Computed surface energy and mean nearest-neighbour distance for films with (010) faces that contain arsenic

Below are calculated values for 9 films with (010) faces that contain arsenic. The table gives the surface energy and mean nearest-neighbour distance, computed with MACE-MPA-0 in MACE.

<table>
<tr><th>crystal</th><th>crystal structure</th><th>film</th><th>surface energy (J/m²)</th><th>mean nearest-neighbour distance (Å)</th></tr>
<tr><td>TaAsP(010)</td><td>C2/m</td><td>5.0 Å</td><td>1.618</td><td>2.418</td></tr>
<tr><td>TaNbAs4(010)</td><td>Cm</td><td>8.4 Å</td><td>1.562</td><td>2.566</td></tr>
<tr><td>La2Al2GaAs(010)</td><td>Imm2</td><td>4.3 Å</td><td>0.852</td><td>2.727</td></tr>
<tr><td>Al3As2P(010)</td><td>Imm2</td><td>6.0 Å</td><td>0.644</td><td>2.395</td></tr>
<tr><td>AlGa4As5(010)</td><td>Cm</td><td>4.0 Å</td><td>0.553</td><td>2.439</td></tr>
<tr><td>AlIn2As3(010)</td><td>Cc</td><td>19.2 Å</td><td>0.533</td><td>2.534</td></tr>
<tr><td>AlIn2As2P(010)</td><td>Imm2</td><td>12.5 Å</td><td>0.465</td><td>2.506</td></tr>
<tr><td>Ga3InSbAs3(010)</td><td>Cm</td><td>10.4 Å</td><td>0.461</td><td>2.523</td></tr>
<tr><td>GaIn2Sb2As(010)</td><td>Imm2</td><td>6.7 Å</td><td>0.388</td><td>2.674</td></tr>
</table>

The data give no clear trend between the surface energy and the mean nearest-neighbour distance. Of the crystals in the table, 4 contain indium. They average 0.462 J/m² in surface energy. The remaining crystals average 1.046 J/m².